# Table of minimum direct gaps for crystals of two elements

We ran PBE calculations in SIESTA 5.4.2 for 11 crystals of two elements, and the table gives their minimum direct gaps. The crystal structures had been relaxed with LDA before these calculations. The mean atomic mass is fixed by the chemical formula rather than computed.

```
crystal,structure,minimum direct gap (eV),mean atomic mass (u)
K3As,P6_3/mmc,0.4,48.1
K3Bi,P6_3/mmc,0.3,81.6
Nb2O5,I4/mmm,0.9,38.0
Ga2O3,C2/m,2.5,37.5
Si3Ge,P3m1,0.8,39.2
Li3Sb,P6_3/mmc,1.9,35.6
SiC,zinc blende,4.6,20.0
SiC,P6_3mc,3.4,20.0
SiO2,P4_12_12,5.9,20.0
K3Sb,P6_3/mmc,0.7,59.8
K3P,P6_3/mmc,0.6,37.1
```

- The largest minimum direct gap in the table belongs to SiO2, at 5.9 eV. At the other end is K3Bi, with 0.3 eV.
- There is a tendency for the minimum direct gap to be smaller in crystals whose mean atomic mass is higher.
- An exception appears with Nb2O5 (mean atomic mass 38.0 u, minimum direct gap 0.9 eV) and K3P (mean atomic mass 37.1 u, minimum direct gap 0.6 eV): the crystal with the higher mean atomic mass, Nb2O5, has the larger minimum direct gap.
- Replacing one element by its heavier group neighbours, as in K3P 0.6 eV, K3As 0.4 eV, K3Sb 0.7 eV, K3Bi 0.3 eV, moves the minimum direct gap in both directions.
- Averaged over the 4 crystals that contain silicon, the minimum direct gap is 3.7 eV, against 1.0 eV for the rest.